### Results for crystals that contain barium: band gaps

Calculations with PBEsol+D3(BJ) in GPAW yield the band gaps for 7 crystals that contain barium. These values make up the table. The crystal structures had been relaxed beforehand with a different method, r2SCAN. No calculation enters the mean atomic mass. It is derived from the formula of each crystal.

<table>
<tr><th>crystal</th><th>mean atomic mass (u)</th><th>band gap (eV)</th></tr>
<tr><td>BaCaGe2H4O8 (I-4)</td><td>28.4</td><td>4.201</td></tr>
<tr><td>K2BaMgP2O8 (P-3m1)</td><td>30.7</td><td>5.434</td></tr>
<tr><td>BaGaBO4 (Pnma)</td><td>40.3</td><td>3.685</td></tr>
<tr><td>BaSrHN (Cm)</td><td>60.0</td><td>1.790</td></tr>
<tr><td>Ba4ZnCu2HgO8 (I4/mmm)</td><td>66.9</td><td>0.000</td></tr>
<tr><td>Ba2CuHgO4 (P4/mmm)</td><td>75.3</td><td>0.000</td></tr>
<tr><td>BaPb3 (R-3m)</td><td>189.7</td><td>0.000</td></tr>
</table>

As a rule, a higher mean atomic mass goes with a smaller band gap, though the rule need not hold for every pair. The tendency does not hold for K2BaMgP2O8 and BaCaGe2H4O8. Although the mean atomic mass is higher for K2BaMgP2O8, at 30.7 u compared with 28.4 u, its band gap of 5.434 eV is larger than the 4.201 eV of BaCaGe2H4O8.

PBEsol+D3(BJ) usually gives band gaps that are smaller than measured.